This table gives 8 phosphorus-doped crystals that contain oxygen and their maximum atomic spin moment and gap between filled and empty levels. All values come from HSE06 calculations run in the unnamed plane-wave code. The geometries come from an earlier relaxation with PBE.

| crystal | crystal structure | defect | max. spin moment of an atom (μB) | gap between filled and empty levels (eV) |
|---|---|---|---|---|
| La2O3 | P-3m1 | P-doped, cell of 30 atoms | 0.505 | 0.000 |
| MgZnCd2S2O2 | Amm2 | P-doped, cell of 32 atoms | 0.293 | 0.000 |
| Na2LiRh3O6 | C2/m | P-doped, cell of 36 atoms | 0.153 | 1.039 |
| PbTiO3 | Cmm2 | P-doped, −2.4% biaxial strain in the (110) plane, cell of 40 atoms | 0.328 | 1.248 |
| LaGd3O6 | Pm | P-doped, cell of 30 atoms | 6.882 | 1.513 |
| RbNaH2O2 | Pm | P-doped, +1% biaxial strain in the (001) plane, cell of 36 atoms | 0.084 | 1.698 |
| ScAlO3 | R32 | P-doped, cell of 40 atoms | 0.340 | 1.840 |
| TiSi2O6 | C2 | P-doped, cell of 36 atoms | 0.351 | 2.312 |

In this table, the gap between filled and empty levels and the maximum atomic spin moment show no clear relation.